### Data memo: minimum direct gap and electron affinity of films with (010) faces

For each of 16 films with (010) faces, the minimum direct gap and electron affinity were calculated with PBE+D3 using CP2K 2026.2 and are given in the table below. Structural relaxation was done separately, with PBE, prior to these calculations.

```
crystal               crystal structure                     film  minimum direct gap (eV)  electron affinity (eV)
Ge2SnN4(010)                     P2_1/m                    6.4 Å                      0.6                   5.529
BaCa2F6(010)                       Immm                    5.8 Å                      5.1                   2.001
BaSeS(010)                           Cc                    7.4 Å                      1.0                   2.785
AlGa3Bi2As2(010)                     Cm                   10.8 Å                      0.4                   4.071
SiO2(010)                        Pna2_1                    7.1 Å                      3.9                   4.239
Al2Ga2InAs5(010)                     Cm                    8.2 Å                      1.3                   3.952
GaInS3(010)                          Cm                    5.8 Å                      1.9                   4.352
Al5Ga5In5Sb6As9(010)                  –  10 Å, Sb at the surface                      0.4                   4.063
KSb(010)                         P2_1/c                    7.1 Å                      0.3                   2.915
CuSbS2(010)                        Pnma                    5.7 Å                      0.9                   4.135
CuBiTeSe(010)                    Pmc2_1                    4.4 Å                      0.8                   3.798
SiCO4(010)                           Cc                   11.7 Å                      3.0                   5.443
Ag2O3(010)                         Fdd2                   12.9 Å                      0.3                   6.737
Li4SiGeS6(010)                       Cm                   17.7 Å                      2.4                   3.671
AlGaInAs3(010)                        –  10 Å, As at the surface                      0.9                   4.144
Cd3HgSe2S2(010)                      Cm                    6.5 Å                      1.6                   4.226
```

For these crystals, the minimum direct gap is not a useful indicator of the electron affinity. The electron affinity ranges from 2.001 eV for BaCa2F6(010) to 6.737 eV for Ag2O3(010).